Calculated Debye temperature, volume per atom, formation energy and shear modulus of crystals of space group P2/m

The table lists the Debye temperature, volume per atom, formation energy and shear modulus of 14 crystals of space group P2/m, calculated with SevenNet-l3i5 in SevenNet 0.13.0.

```
crystal     elastic Debye temperature (K)  volume per atom (Å³)  formation energy (eV/atom)  shear modulus (GPa)
YSc2N3                             709.68                12.696                     -1.8159               121.45
YScGaInN4                          472.01                12.447                     -0.7952                66.83
LuScF6                             396.18                13.162                     -4.0202                41.56
Sc2AlGa3N6                         636.16                10.242                     -0.8316                95.46
Al7Ni5Pt2                          278.85                12.859                     -0.7474                30.12
LuYF6                              385.68                14.478                     -4.1433                43.36
AlGaCu2O4                          505.97                10.763                     -1.7002                62.21
LaLuF6                             315.05                15.887                     -4.1275                31.48
SrNb2C2                            247.47                17.938                      0.1181                20.33
HfTiCr2N4                          393.28                 9.525                     -1.0203                52.02
Mn3FeSb4                           255.17                19.348                     -0.0093                32.92
FeNiPt2                            297.71                13.824                     -0.0993                68.69
HfTiTa2N4                          402.48                10.757                     -1.3694                87.25
Fe2NiRu                            377.10                12.015                      0.0663                61.90
```

Of all entries, YSc2N3 has the highest Debye temperature, 709.68 K, and SrNb2C2 the lowest, 247.47 K. As a tendency, the shear modulus grows with the Debye temperature across these crystals.

Against this tendency, LuScF6 combines a higher Debye temperature than FeNiPt2 (396.18 K against 297.71 K) with a shear modulus that is lower (41.56 GPa against 68.69 GPa). The 4 crystals that contain scandium have a mean Debye temperature of 553.51 K, the others a mean of 345.88 K.